## A table of minimum direct gaps for crystals of space group I-4 that contain oxygen

Below are the minimum direct gaps of 16 crystals of space group I-4 that contain oxygen. They come from PBE calculations in GPAW. Structural relaxation was done separately, with PBEsol. The mean atomic mass is not a calculated result. It follows from the formula.

| crystal | minimum direct gap (eV) | mean atomic mass (u) |
|---|---|---|
| MgZn4O5 | 1.21 | 36.58 |
| Cr2AgBiO8 | 1.33 | 45.74 |
| LaScAlInO6 | 1.98 | 42.17 |
| LaScAlBiO6 | 2.45 | 51.58 |
| HfGe2SnO8 | 2.51 | 47.54 |
| SrHfTiPbO6 | 2.73 | 61.72 |
| ScNbGe2O8 | 3.00 | 34.26 |
| MgZrHfPbO6 | 3.17 | 59.72 |
| CaZrHfPbO6 | 3.38 | 61.30 |
| SrZrHfPbO6 | 3.45 | 66.05 |
| BaZrHfPbO6 | 3.49 | 71.02 |
| LaYScAlO6 | 3.59 | 39.57 |
| ScHf2TaO8 | 4.02 | 59.24 |
| LiLaW2O8 | 4.11 | 53.46 |
| ZrHfGe2O8 | 4.21 | 45.25 |
| TiSiO4 | 4.21 | 23.32 |

Along MgZrHfPbO6 3.17 eV, CaZrHfPbO6 3.38 eV, SrZrHfPbO6 3.45 eV, BaZrHfPbO6 3.49 eV, the minimum direct gap goes up at each step. The series differs in one element, which moves down its group. We find no clear link between minimum direct gap and mean atomic mass in these crystals.